# Crystals with the Heusler structure that contain ruthenium and their calculated transverse speed of sound and lattice parameter a

The table below gives the transverse speed of sound and lattice parameter a of 10 crystals with the Heusler structure that contain ruthenium, as calculated with PET-OMAD-S in UPET 0.3.1.

| crystal | transverse speed of sound (km/s) | a (Å) |
|---|---|---|
| LuZrRu2 | 2.447 | 6.505 |
| LuTiRu2 | 2.326 | 6.326 |
| RuWMo2 | 2.475 | 6.221 |
| TiNbRu2 | 2.726 | 6.193 |
| TiTaRu2 | 2.522 | 6.192 |
| RuWGe2 | 2.145 | 6.118 |
| TiAlRu2 | 3.380 | 6.018 |
| LiAl2Ru | 3.332 | 5.972 |
| Ga2CoRu | 2.911 | 5.839 |
| Al2NiRu | 3.551 | 5.833 |

The highest transverse speed of sound in the table belongs to Al2NiRu (3.551 km/s). The lowest is that of RuWGe2 (2.145 km/s). In general, a higher transverse speed of sound is accompanied by a smaller lattice parameter a, though the relation is not strict. Compare RuWMo2 and RuWGe2: the transverse speed of sound is higher for RuWMo2 (2.475 km/s against 2.145 km/s), whereas the lattice parameter a of RuWMo2 is larger (6.221 Å against 6.118 Å). This does not follow the tendency. An additional case of this kind is given by TiAlRu2 and Ga2CoRu, for which the higher transverse speed of sound belongs to TiAlRu2 (3.380 km/s, compared with 2.911 km/s for Ga2CoRu), whereas the lattice parameter a of TiAlRu2 is larger (6.018 Å, compared with 5.839 Å).